Below are density and mean nearest-neighbour distance of 9 crystals that contain mercury. The values come from PBE calculations run in SIESTA 5.4.2.

| crystal | density (g/cm³) | mean nearest-neighbour distance (Å) |
|---|---|---|
| Hf2ZnHgO6 (R3) | 9.269 | 2.0677 |
| CaHgF3 (R3c) | 5.725 | 2.3359 |
| HgF2 (fluorite) | 9.183 | 2.4108 |
| Hg4SeS3 (Pm) | 7.529 | 2.5746 |
| HgS (wurtzite) | 7.110 | 2.5992 |
| Cd2Ni6HgPb3 (P-6m2) | 10.563 | 2.6650 |
| CdHg5Se6 (Pm) | 7.030 | 2.7236 |
| RbHg4As3 (P4/mmm) | 8.604 | 2.9020 |
| NaHg2 (cubic Laves) | 9.619 | 3.1285 |

At the top of the mean nearest-neighbour distance range is NaHg2 with 3.1285 Å. At the bottom is Hf2ZnHgO6 with 2.0677 Å. Mean nearest-neighbour distance and density show no clear relation in this table.

With PBE, volumes usually come out slightly above measured values, and densities slightly below.